# Crystals of space group R-3m: band gaps

The band gaps of 6 crystals of space group R-3m were computed with HSE06+D3(BJ)-ATM in the unnamed plane-wave code. The table collects the results. The structures used here had been relaxed with PBE. Unlike the other columns, the mean atomic mass comes from the formula, not from the calculations.

```
crystal    mean atomic mass (u)  band gap (eV)
Mg3ZnO4                      25            4.9
Y2ScInN4                     49            1.9
Y2ScGaN4                     44            1.6
Y2ScAlN4                     38            1.3
LaY4N5                       56            1.0
LaTaP2Cl2                    75            0.3
```

The band gap ranges from 0.3 eV for LaTaP2Cl2 to 4.9 eV for Mg3ZnO4. Crystals with a larger band gap mostly have a lower mean atomic mass. An exception is Y2ScInN4. Its band gap is larger than that of Y2ScAlN4 (1.9 eV against 1.3 eV), but its mean atomic mass is higher: 49 u against 38 u. Replacing one element by the next in its group raises the band gap each time: Y2ScAlN4 1.3 eV, Y2ScGaN4 1.6 eV, Y2ScInN4 1.9 eV.